### Crystals that contain germanium: density of states near the Fermi level and mean nearest-neighbour distance

Calculated density of states near the Fermi level and mean nearest-neighbour distance for 8 crystals that contain germanium. Method: PBEsol. Code: GPAW 26.7.0. Mean atomic mass is not a calculated result. It follows from the formula.

<table>
<tr><th>crystal</th><th>DOS within 0.2 eV of the Fermi level (states/eV per atom)</th><th>mean nearest-neighbour distance (Å)</th><th>mean atomic mass (u)</th></tr>
<tr><td>NiIrSiGe (P4mm)</td><td>0.392</td><td>2.4243</td><td>87.9</td></tr>
<tr><td>PdIr5SiGe2 (Amm2)</td><td>0.924</td><td>2.4292</td><td>137.9</td></tr>
<tr><td>Ge7Sn (P-43m)</td><td>0.042</td><td>2.4975</td><td>78.4</td></tr>
<tr><td>AlPd2Ge (C222)</td><td>0.452</td><td>2.5395</td><td>78.1</td></tr>
<tr><td>TiVGe2 (Cmmm)</td><td>0.691</td><td>2.5414</td><td>61.0</td></tr>
<tr><td>Ge5Sn3 (P-43m)</td><td>0.059</td><td>2.5551</td><td>89.9</td></tr>
<tr><td>Lu2Al2SiGe (Imm2)</td><td>0.193</td><td>2.5830</td><td>84.1</td></tr>
<tr><td>LaCrGe2 (Cmcm)</td><td>0.632</td><td>2.6627</td><td>84.0</td></tr>
</table>

Largest value of mean nearest-neighbour distance is for LaCrGe2 (2.6627 Å). Smallest is for NiIrSiGe (2.4243 Å). No clear link between mean atomic mass and mean nearest-neighbour distance in this table.